Computed degree of spin polarisation near the Fermi level, density of states near the Fermi level, Fermi velocity and net spin moment per atom for crystals of space group Pmmm that contain nickel

This table gives calculated degree of spin polarisation near the Fermi level, density of states near the Fermi level, Fermi velocity and net spin moment per atom for 13 crystals of space group Pmmm that contain nickel. The calculations used PBEsol and were run in VASP.

```
crystal   degree of spin polarisation (%)  DOS within 0.2 eV of the Fermi level (states/eV per atom)  mean Fermi velocity (×10⁵ m/s)  net moment per atom (μB)
TaCoNiIr                            42.02                                                      0.653                            2.77                      0.15
TiCoNiIr                             2.14                                                      0.857                            2.95                      0.20
TaCoNiRu                             0.24                                                      0.903                            2.94                      0.21
AlCoNiPt                            57.24                                                      1.028                            2.38                      0.42
CoNiPtRu                            11.01                                                      1.629                            2.68                      0.60
CoNiPt2                             47.57                                                      1.177                            3.15                      0.80
MnAlNiAu                            69.27                                                      0.815                            2.22                      0.84
ZnFeNi2                             49.67                                                      0.681                            3.69                      0.87
MnAlNiIr                             8.67                                                      0.441                            4.05                      1.09
FeNi3                               66.08                                                      1.024                            2.72                      1.09
MnGaNiRh                             2.90                                                      0.405                            4.32                      1.11
Co2NiPd                             76.22                                                      1.162                            2.68                      1.13
FeCo2Ni                             67.95                                                      1.118                            2.57                      1.58
```

At 4.32 ×10⁵ m/s, MnGaNiRh has the highest Fermi velocity in the table, and MnAlNiAu, at 2.22 ×10⁵ m/s, has the lowest. A higher Fermi velocity tends to go with a lower degree of spin polarisation near the Fermi level, although the relation is not strict.

Compared with TaCoNiRu, ZnFeNi2 has a higher Fermi velocity (3.69 ×10⁵ m/s versus 2.94 ×10⁵ m/s) but a higher degree of spin polarisation near the Fermi level (49.67 % versus 0.24 %), contrary to the general pattern. The degree of spin polarisation near the Fermi level of CoNiPtRu is 11.01 %, that of FeNi3 is 66.08 %, even though their Fermi velocity is nearly identical (2.68 ×10⁵ m/s and 2.72 ×10⁵ m/s).